Below, 7 crystals that contain beryllium are listed together with their elastic constant C33, longitudinal speed of sound and band gap. All values were obtained from calculations with PBE in the unnamed plane-wave code.

```
crystal   structure  C33 (GPa)  longitudinal speed of sound (km/s)  band gap (eV)
MgBe3O4       I-42m        233                               10.27           5.70
ZnBe3O4       I-42m        256                                9.05           4.31
Be3PbO4       P-62c        257                                6.23           3.40
Be3HgO4       I-42m        209                                6.34           1.61
ZrHfBe10     P6/mmm        277                                7.68           0.00
ZrBe5        P6/mmm        269                                8.77           0.00
HfBe5        P6/mmm        284                                6.94           0.00
```

The 4 crystals that contain oxygen have a mean band gap of 3.75 eV, against 0.00 eV for the remaining ones. In most cases, the elastic constant C33 is lower where the band gap is larger. An exception is formed by ZnBe3O4 and Be3HgO4: ZnBe3O4 has the larger band gap (4.31 eV against 1.61 eV), yet its elastic constant C33 is higher (256 GPa against 209 GPa).